Crystals that contain silicon and their minimum direct gaps

This table presents the minimum direct gaps of 7 crystals that contain silicon. The values were computed with SCAN0 using VASP 6.6.1. Before the calculations, the structures were relaxed with HSE06. The mean atomic mass is obtained from the formula, not from the computational results.

| crystal | structure | mean atomic mass (u) | minimum direct gap (eV) |
|---|---|---|---|
| SiC | P3m1 | 20.0 | 4.923 |
| Ca2SiSnP4 | I-4 | 43.9 | 3.373 |
| Cd2SiSnP4 | I-4 | 61.9 | 2.823 |
| MgCuAgSiSe4 | I-4 | 67.5 | 2.711 |
| ZnCuAgSiSe4 | I-4 | 72.6 | 2.264 |
| SiSnPb2P4 | I-4 | 85.6 | 1.456 |
| CuAgHgSiSe4 | I-4 | 89.5 | 1.622 |

As a rule, those crystals whose minimum direct gap is larger have a mean atomic mass that is lower. Not every crystal fits. CuAgHgSiSe4 has a larger minimum direct gap than SiSnPb2P4 (1.622 eV against 1.456 eV), but a higher mean atomic mass (89.5 u against 85.6 u). Among the crystals in the table, SiC has the largest minimum direct gap, at 4.923 eV, while SiSnPb2P4 has the smallest, at 1.456 eV.